The table below lists the mean nearest-neighbour distance and density of 9 crystals of three elements, as calculated with PET-OMAD-S in UPET. The mean atomic mass follows from the formula of each crystal and is not among the calculated results.

```
crystal   structure  mean nearest-neighbour distance (Å)  mean atomic mass (u)  density (g/cm³)
CaCO3          R-3c                                 1.50                    20            2.737
Al6As5N        P31m                                 2.22                    46            3.784
K2SeBr6       Fm-3m                                 2.81                    71            3.816
Zn4BeS5       I-4m2                                 2.26                    43            3.942
Sc2SeS       P4/mmm                                 2.64                    50            4.547
Ga7SbAs6        R3m                                 2.46                    76            5.347
Tl3IBr2       P-6m2                                 3.31                   150            6.748
VMoN2         P-3m1                                 2.08                    44            7.980
HfTiGe2        Amm2                                 2.64                    93            9.087
```

As a rule, though not always, the crystals whose mean nearest-neighbour distance is larger are also those whose mean atomic mass is higher. An exception is K2SeBr6: its mean nearest-neighbour distance is larger than that of HfTiGe2 (2.81 Å against 2.64 Å), yet its mean atomic mass is lower (71 u against 93 u).